The table lists volume per atom, density and band gap for 10 crystals of space group R3m, all calculated with PBE+D3(BJ) in SIESTA 5.4.2.

```
crystal	volume per atom (Å³)	density (g/cm³)	band gap (eV)
MgZnAl3GaO8	9.900	4.41	3.9
RbLuAsI	33.219	5.78	2.0
Ga2AsP	21.951	4.64	1.0
In2NCl	22.477	5.15	0.7
GaIn3P4	24.683	4.52	0.5
Cd2TeSe	31.162	5.75	0.3
GaIn3As4	27.709	5.35	0.0
In5BiSb4	36.006	5.86	0.0
In2IN	26.070	5.90	0.0
AlInBiAs	30.652	5.77	0.0
```

- The highest density in the table is that of In2IN (5.90 g/cm³), the lowest that of MgZnAl3GaO8 (4.41 g/cm³).
- Where the density is higher, the volume per atom tends to be larger as well.
- The trend fails for In2IN and Cd2TeSe. Although the density of In2IN is higher (5.90 g/cm³, against 5.75 g/cm³), its volume per atom is smaller, at 26.070 Å³ against 31.162 Å³.
- Density in g/cm³ is 1.6605 times the ratio of mean atomic mass (u) to volume per atom (Å³).